Point defects in crystals that contain oxygen and their maximum atomic spin moment and maximum gap near the Fermi level

The table lists maximum atomic spin moment and maximum gap near the Fermi level for 13 point defects in crystals that contain oxygen. All values were calculated with PBE+D3(BJ) in GPAW. The calculations start from structures already relaxed with PBEsol.

```json
[
  {"crystal": "CO2", "crystal structure": "P4_12_12", "defect": "25% B", "max. spin moment of an atom (μB)": 0.091, "max. gap near the Fermi level (eV)": 6.62},
  {"crystal": "SiO2", "crystal structure": "Ima2", "defect": "12.5% N", "max. spin moment of an atom (μB)": 0.287, "max. gap near the Fermi level (eV)": 5.02},
  {"crystal": "Al3GaO6", "crystal structure": "R3", "defect": "Al vacancy (site 3 of 3), cell of 39 atoms", "max. spin moment of an atom (μB)": 0.248, "max. gap near the Fermi level (eV)": 4.59},
  {"crystal": "Si2GeO6", "crystal structure": "C2", "defect": "25% B", "max. spin moment of an atom (μB)": 0.160, "max. gap near the Fermi level (eV)": 4.43},
  {"crystal": "Li2SiO3", "crystal structure": "Cmc2_1", "defect": "In-doped, cell of 36 atoms", "max. spin moment of an atom (μB)": 0.165, "max. gap near the Fermi level (eV)": 4.00},
  {"crystal": "Al3InO6", "crystal structure": "R3", "defect": "Cd-doped, cell of 40 atoms", "max. spin moment of an atom (μB)": 0.085, "max. gap near the Fermi level (eV)": 3.27},
  {"crystal": "Si3SnO8", "crystal structure": "C2", "defect": "In-doped, cell of 24 atoms", "max. spin moment of an atom (μB)": 0.096, "max. gap near the Fermi level (eV)": 3.22},
  {"crystal": "LiAl10CuO16", "crystal structure": "P2/m", "defect": "Zn-doped, cell of 28 atoms", "max. spin moment of an atom (μB)": 0.622, "max. gap near the Fermi level (eV)": 2.40},
  {"crystal": "Mg3B2O6", "crystal structure": "Pnnm", "defect": "25% Hg", "max. spin moment of an atom (μB)": 0.197, "max. gap near the Fermi level (eV)": 2.28},
  {"crystal": "BAsO4", "crystal structure": "I-4", "defect": "As vacancy, cell of 29 atoms", "max. spin moment of an atom (μB)": 0.145, "max. gap near the Fermi level (eV)": 2.20},
  {"crystal": "SiGeO4", "crystal structure": "P-42_1m", "defect": "12.5% N", "max. spin moment of an atom (μB)": 0.292, "max. gap near the Fermi level (eV)": 2.06},
  {"crystal": "MgCdSn2O6", "crystal structure": "R3", "defect": "25% Al", "max. spin moment of an atom (μB)": 0.079, "max. gap near the Fermi level (eV)": 2.04},
  {"crystal": "GeSn3O8", "crystal structure": "Immm", "defect": "Sn vacancy (site 2 of 2), cell of 23 atoms", "max. spin moment of an atom (μB)": 0.373, "max. gap near the Fermi level (eV)": 1.04}
]
```

Of all entries, Zn-doped LiAl10CuO16 has the largest maximum atomic spin moment (0.622 μB) and MgCdSn2O6 with 25% Al the smallest (0.079 μB). Sorting the table by maximum gap near the Fermi level leaves the maximum atomic spin moment without any clear pattern.